Point defects in crystals that contain boron and their maximum gap near the Fermi level and substitution energy

The table below lists maximum gap near the Fermi level and substitution energy for 12 point defects in crystals that contain boron, all calculated at the PBEsol level with GPAW.

```
crystal,crystal structure,defect,max. gap near the Fermi level (eV),substitution energy (eV)
MnMoB2O6,R-3,"Ta-doped, cell of 40 atoms",0.685,-3.1
GaBAs2,R3m,"Al-doped, cell of 28 atoms",0.298,-0.2
Ga5BAs6,Pmm2,"Se-doped, cell of 24 atoms",0.281,0.2
Li3BS3,Pnma,"Be-doped, cell of 28 atoms",2.722,0.7
Al2B3P5,Cm,"Ge-doped, cell of 30 atoms",0.511,1.0
MgTiB2O6,R-3,"Sc-doped, cell of 40 atoms",2.839,1.2
B6As,R-3m,"Si-doped, cell of 28 atoms",2.540,1.6
CuBS2,I-42d,"Si-doped, cell of 32 atoms",1.522,1.7
AlBN2,P3m1,"Fe-doped, −1.6% biaxial strain in the (0001) plane, cell of 36 atoms",1.539,3.8
LiBC,P6_3/mmc,"Ge-doped, cell of 54 atoms",0.772,4.0
Mg3B2O6,Pnnm,"Cu-doped, cell of 44 atoms",3.335,5.1
BN,wurtzite,"Zn-doped, cell of 36 atoms",4.649,6.8
```

As a rule, a larger maximum gap near the Fermi level goes along with a higher substitution energy in this table. The trend does not hold for Be-doped Li3BS3 and Ge-doped LiBC. Although Be-doped Li3BS3 has the larger maximum gap near the Fermi level (2.722 eV against 0.772 eV), its substitution energy is lower: 0.7 eV against 4.0 eV. The highest substitution energy in the table belongs to Zn-doped BN, at 6.8 eV, and the lowest to Ta-doped MnMoB2O6, at -3.1 eV.